## Results for point defects in crystals that contain silicon: substitution energy, change in volume per atom and density of states near the Fermi level

The 7 point defects in crystals that contain silicon in the following table were each treated with LDA in CP2K, and the table shows the calculated substitution energy, change in volume per atom and density of states near the Fermi level.

| crystal | crystal structure | defect | substitution energy (eV) | change in volume (%) | DOS within 0.4 eV of the Fermi level (states/eV per atom) |
|---|---|---|---|---|---|
| Si4Ge3C | R3m | P-doped, cell of 32 atoms | 0.02 | -0.447 | 0.1 |
| Si3Ge2SnC2 | Pmm2 | As-doped, +3% biaxial strain in the (001) plane, cell of 32 atoms | -0.23 | 0.121 | 0.2 |
| SiGe3Sn2 | P3m1 | As-doped, cell of 24 atoms | 0.23 | 0.528 | 0.1 |
| SiGeSn2 | P3m1 | As-doped, cell of 32 atoms | 0.10 | 0.816 | 0.2 |
| NiSi2 | fluorite | Cu-doped, cell of 24 atoms | 1.88 | 1.743 | 0.3 |
| Si3Ge2C | P3m1 | Sb-doped, cell of 24 atoms | 1.17 | 2.536 | 0.2 |
| CoNi3Si8 | Pmmm | Zn-doped, cell of 24 atoms | 3.30 | 3.790 | 0.3 |

Zn-doped CoNi3Si8 has the largest change in volume per atom in the table, at 3.790 %, whereas the smallest change in volume per atom belongs to P-doped Si4Ge3C, at -0.447 %. On the whole, the change in volume per atom is larger where the substitution energy is higher. The trend does not hold everywhere. Compare P-doped Si4Ge3C and As-doped Si3Ge2SnC2, with a substitution energy of 0.02 eV and -0.23 eV respectively. Although P-doped Si4Ge3C has the higher substitution energy, its change in volume per atom of -0.447 % is smaller than the 0.121 % found for As-doped Si3Ge2SnC2. All defects are neutral, and their energies refer to atoms exchanged with the pure elements.